We calculated density of states near the Fermi level and work function for 9 films that contain tin with PBEsol, using GPAW 26.7.0. The table gives the results.

```
crystal,crystal structure,film,DOS within 0.2 eV of the Fermi level (states/eV per atom),work function (eV)
Mg3Sn(0001),P6_3/mmc,12.9 Å,0.411,3.7
GaCu6Sn(0001),–,"8 Å, Ga at the surface",0.444,4.8
Cs2SnPbTe4(100),–,"7 Å, Cs at the surface",0.714,1.5
In6Sn(100),C2/m,11.2 Å,0.580,4.0
Hf2Ge3Sn(100),–,"8 Å, Sn at the surface",0.624,4.5
NiSnTe2(001),–,"13 Å, Ni at the surface",0.801,4.6
Al3Au4Sn(001),–,"12 Å, Sn at the surface",0.374,4.3
Ag2Pt3Sn4(111),–,"11 Å, Ag at the surface",0.381,4.4
SnSb(100),I-4m2,6.0 Å,0.516,4.0
```

The density of states near the Fermi level varies without clear regard to the work function. Of the crystals listed, NiSnTe2(001) has the highest density of states near the Fermi level (0.801 states/eV per atom) and Al3Au4Sn(001) the lowest density of states near the Fermi level (0.374 states/eV per atom).